### Table of minimum direct gap, formation energy and mean nearest-neighbour distance for crystals of space group R3m

The following values of minimum direct gap, formation energy and mean nearest-neighbour distance for 18 crystals of space group R3m are calculated, not measured. The calculations used PBEsol as implemented in VASP 6.6.1. Unlike the other columns, the mean atomic mass is fixed by the formula and was not calculated.

```
crystal     minimum direct gap (eV)  formation energy (eV/atom)  mean nearest-neighbour distance (Å)  mean atomic mass (u)
Al2B3N5                        3.53                      −1.094                                 1.62                 15.64
CuCNO                          2.04                      −0.115                                 1.35                 26.39
AgPO3                          1.33                      −1.234                                 1.68                 37.37
LuGe3H3O6                      2.14                      −1.440                                 1.42                 37.84
Zn3Ga2O6                       0.94                      −1.675                                 1.95                 39.23
CsClO3                         5.23                      −0.872                                 1.84                 43.27
Mg5Zn3Se7S                     1.58                      −1.022                                 2.48                 56.41
Mg4TeSe3                       1.47                      −1.100                                 2.59                 57.72
Ga8As5P3                       0.76                      −0.338                                 2.40                 64.08
TiSnPb2O6                      2.66                      −1.946                                 2.07                 67.70
InAgPt3O8                      0.67                      −0.721                                 2.05                 71.99
Zn4CdSe5                       0.79                      −0.629                                 2.46                 76.88
K2SI3Br3                       0.89                      −0.856                                 2.82                 81.19
YVNi2Sn2                       0.72                      −0.442                                 2.48                 82.44
LaInTeO                        1.61                      −1.730                                 2.63                 99.33
GeSnTeSe                       0.24                      −0.262                                 2.85                 99.48
CdPbTeS                        0.89                      −0.389                                 2.88                119.82
CdPb3Se3S                      0.34                      −0.522                                 2.93                125.37
```

The minimum direct gap and the mean atomic mass tend to move in opposite directions across the table. The tendency does not hold for TiSnPb2O6 and AgPO3. Although TiSnPb2O6 has a higher mean atomic mass (67.70 u, against 37.37 u for AgPO3), its minimum direct gap of 2.66 eV is larger than the 1.33 eV of AgPO3. Likewise, LaInTeO has a higher mean atomic mass than Ga8As5P3 (99.33 u and 64.08 u respectively), although its minimum direct gap, 1.61 eV, is larger than the 0.76 eV found for Ga8As5P3. Of the crystals listed, CsClO3 has the largest minimum direct gap (5.23 eV) and GeSnTeSe the smallest (0.24 eV). It should be borne in mind that such calculations do not establish whether all of these crystals can be made. Some are only on paper.